Calculated minimum direct gap and electron affinity for films with (100) faces

We calculated minimum direct gap and electron affinity for 15 films with (100) faces. The runs used PBEsol in Quantum ESPRESSO 7.5. Results are in the table.

```json
[
  {"crystal": "Cu2AgCl3(100)", "crystal structure": "I-4m2", "film": "7.5 Å", "minimum direct gap (eV)": 0.906, "electron affinity (eV)": 4.3},
  {"crystal": "MgZn2Te2Se(100)", "crystal structure": "Imm2", "film": "4.3 Å", "minimum direct gap (eV)": 2.435, "electron affinity (eV)": 3.2},
  {"crystal": "K5Br2Cl3(100)", "crystal structure": "Immm", "film": "4.5 Å", "minimum direct gap (eV)": 4.435, "electron affinity (eV)": 1.5},
  {"crystal": "GaAlN2(100)", "crystal structure": "Pmn2_1", "film": "9.4 Å", "minimum direct gap (eV)": 2.431, "electron affinity (eV)": 3.5},
  {"crystal": "KH2N(100)", "crystal structure": "P4_2/ncm", "film": "5.0 Å", "minimum direct gap (eV)": 2.036, "electron affinity (eV)": 1.4},
  {"crystal": "HfMoO5(100)", "crystal structure": "Pmn2_1", "film": "9.6 Å", "minimum direct gap (eV)": 1.676, "electron affinity (eV)": 5.5},
  {"crystal": "Ga3AsN2(100)", "crystal structure": "Imm2", "film": "6.9 Å", "minimum direct gap (eV)": 1.467, "electron affinity (eV)": 4.0},
  {"crystal": "Mg2SiSnN4(100)", "crystal structure": "I-4", "film": "11.8 Å", "minimum direct gap (eV)": 0.212, "electron affinity (eV)": 5.1},
  {"crystal": "AlGa2N3(100)", "crystal structure": "Cmc2_1", "film": "4.7 Å", "minimum direct gap (eV)": 1.565, "electron affinity (eV)": 4.0},
  {"crystal": "ZnCl2(100)", "crystal structure": "Pna2_1", "film": "12.8 Å", "minimum direct gap (eV)": 3.187, "electron affinity (eV)": 3.9},
  {"crystal": "AlGa2P3(100)", "crystal structure": "C2", "film": "17.3 Å", "minimum direct gap (eV)": 1.018, "electron affinity (eV)": 4.4},
  {"crystal": "ZrO2(100)", "crystal structure": "P4_2/nmc", "film": "14.3 Å", "minimum direct gap (eV)": 3.469, "electron affinity (eV)": 2.3},
  {"crystal": "MgZn3O4(100)", "crystal structure": "Imm2", "film": "6.9 Å", "minimum direct gap (eV)": 1.349, "electron affinity (eV)": 4.1},
  {"crystal": "Al2Ga2P2NCl3(100)", "crystal structure": "–", "film": "10 Å, N at the surface", "minimum direct gap (eV)": 2.124, "electron affinity (eV)": 4.4},
  {"crystal": "MgZn4O5(100)", "crystal structure": "I-4", "film": "10.8 Å", "minimum direct gap (eV)": 1.170, "electron affinity (eV)": 4.8}
]
```

K5Br2Cl3(100) has the largest minimum direct gap in the table, at 4.435 eV. Mg2SiSnN4(100) has the smallest, at 0.212 eV. Sorting by minimum direct gap roughly reverses the order by electron affinity. A larger minimum direct gap mostly means a smaller electron affinity. The trend fails for HfMoO5(100) and Cu2AgCl3(100). Of the two, HfMoO5(100) has the larger minimum direct gap, at 1.676 eV against 0.906 eV. Yet its electron affinity of 5.5 eV is larger than the 4.3 eV of Cu2AgCl3(100).